**Computed density of states near the Fermi level and change in volume per atom, point defects in crystals that contain phosphorus**

For 11 point defects in crystals that contain phosphorus, the density of states near the Fermi level and change in volume per atom below were calculated with PBEsol in VASP 6.6.1.

```
crystal	crystal structure	defect	DOS within 0.4 eV of the Fermi level (states/eV per atom)	change in volume (%)
ScP	rock salt	25% Zr	0.222	-0.559
Ga6Sb2As3P	Cm	16.7% S	0.334	-0.209
Fe2P	P-62m	16.7% Ni	0.815	-0.041
Nb2PC	P6_3/mmc	O-doped, cell of 32 atoms	0.409	0.002
MoP	WC type	Nb-doped, +1.2% biaxial strain in the (0001) plane, cell of 36 atoms	0.424	0.330
AlBP2	C2/m	12.5% Ge	0.088	0.800
Hf2Nb2PC2N	I4/mmm	F-doped, cell of 32 atoms	0.425	1.520
WP2	Cmc2_1	Sn-doped, cell of 36 atoms	0.223	1.816
Nb2AsP	Cm	16.7% Hf	0.486	2.003
KNi2Sb2P2	Immm	12.5% Al	0.377	2.105
Nb3AsP2	Imm2	25% Pb	0.338	2.324
```

Nb3AsP2 with 25% Pb has the largest change in volume per atom in the table, 2.324 %. ScP with 25% Zr has the smallest change in volume per atom, −0.559 %. Sorting by change in volume per atom does not sort the crystals by density of states near the Fermi level in any clear way.